For 9 crystals that contain niobium, the basal-plane Drude plasma energy, elastic constant C13 and maximum zone-centre phonon frequency without LO shift were calculated with PBEsol. The calculations were run in the unnamed code, and the results are collected in the table.

| crystal | basal-plane Drude plasma energy (eV) | C13 (GPa) | max. phonon at Γ, no LO shift (cm⁻¹) |
|---|---|---|---|
| NbAlRh2 (P4/mmm) | 6.2 | 171.69 | 340.69 |
| Ti2NbCN2 (I4mm) | 7.9 | 118.37 | 669.56 |
| TiNbC (R3m) | 4.3 | 115.42 | 670.50 |
| NbC (WC type) | 5.6 | 145.59 | 512.86 |
| NbPtIrRu (P4mm) | 6.2 | 199.63 | 229.75 |
| NbAl2Ru (I-4m2) | 2.8 | 158.77 | 360.68 |
| TaNbRu3W (P4mm) | 6.1 | 236.35 | 200.96 |
| Nb2Si2CN (P4mm) | 6.1 | 165.74 | 638.25 |
| NbN (WC type) | 1.8 | 148.43 | 546.66 |

Elastic constant C13 and maximum zone-centre phonon frequency without LO shift tend to run in opposite directions: where the elastic constant C13 is higher, the maximum zone-centre phonon frequency without LO shift is mostly lower. An exception is found for Nb2Si2CN and NbC: the elastic constant C13 of Nb2Si2CN is higher (165.74 GPa against 145.59 GPa), yet its maximum zone-centre phonon frequency without LO shift is higher (638.25 cm⁻¹ against 512.86 cm⁻¹). The maximum zone-centre phonon frequency without LO shift of TiNbC, 670.50 cm⁻¹, is the highest value in the table. At the other end, 200.96 cm⁻¹ is obtained for TaNbRu3W.